The following table gives calculated outward shift of the neighbours and maximum gap near the Fermi level for 18 point defects in crystals that contain gallium. The calculations used PBE and were carried out in VASP.

```
crystal      crystal structure                                                                         defect  mean outward shift of neighbours (Å)  max. gap near the Fermi level (eV)
AlGaSbP                   Pmm2                                            Ga-on-Al antisite, cell of 32 atoms                                  0.00                                 0.2
MgAlGaO4                  Imma                                                   Al vacancy, cell of 27 atoms                                  0.25                                 2.9
Al5GaN6                     Cm                                      N vacancy (site 6 of 6), cell of 35 atoms                                 -0.03                                 2.5
Al4GaInN6                   Cm                                      N vacancy (site 3 of 6), cell of 35 atoms                                 -0.02                                 2.2
Ga2SiO5                   Pnma                                      O vacancy (site 2 of 4), cell of 31 atoms                                 -0.35                                 3.1
AlGa2N3                  I-4m2                            N vacancy (next to 2 Al and 2 Ga), cell of 29 atoms                                 -0.03                                 2.2
Sc6GaIn2N9               P-31m                                      N vacancy (site 1 of 3), cell of 35 atoms                                  0.05                                 0.7
Al2Ga4As3P3                 Cm                                      P vacancy (site 1 of 3), cell of 35 atoms                                 -0.19                                 0.4
Al3GaO6                     R3                              Ga-on-Al antisite (site 1 of 3), cell of 40 atoms                                  0.06                                 4.4
ScAlGaN3                  P3m1                                            Ga-on-Al antisite, cell of 24 atoms                                  0.04                                 1.3
GaInO3                     R32                                            In-on-Ga antisite, cell of 40 atoms                                  0.11                                 1.4
AlGaInN3                  P3m1  In-on-Ga antisite, −1.5% biaxial strain in the (0001) plane, cell of 24 atoms                                  0.14                                 0.7
Ga4AsP3                  P-4m2                               Ga-on-P antisite (site 2 of 2), cell of 32 atoms                                  0.09                                 0.5
GaAlAs2                    R3m                                            As-on-Al antisite, cell of 28 atoms                                  0.14                                 0.4
Al2GaBAs4                   Pm                                                   Ga vacancy, cell of 31 atoms                                 -0.23                                 0.2
GaIn3As3P                   Pm                                     As vacancy (site 2 of 3), cell of 31 atoms                                 -0.04                                 0.6
AlGaO3                      Cm                              Al-on-Ga antisite (4-fold site), cell of 30 atoms                                 -0.07                                 3.1
Ga3InN4                 P6_3mc                                      N vacancy (site 2 of 2), cell of 31 atoms                                 -0.05                                 1.3
```

For the 5 crystals that contain oxygen, the mean maximum gap near the Fermi level comes to 3.0 eV. For all others it comes to 1.0 eV. There is no clear connection here between outward shift of the neighbours and maximum gap near the Fermi level.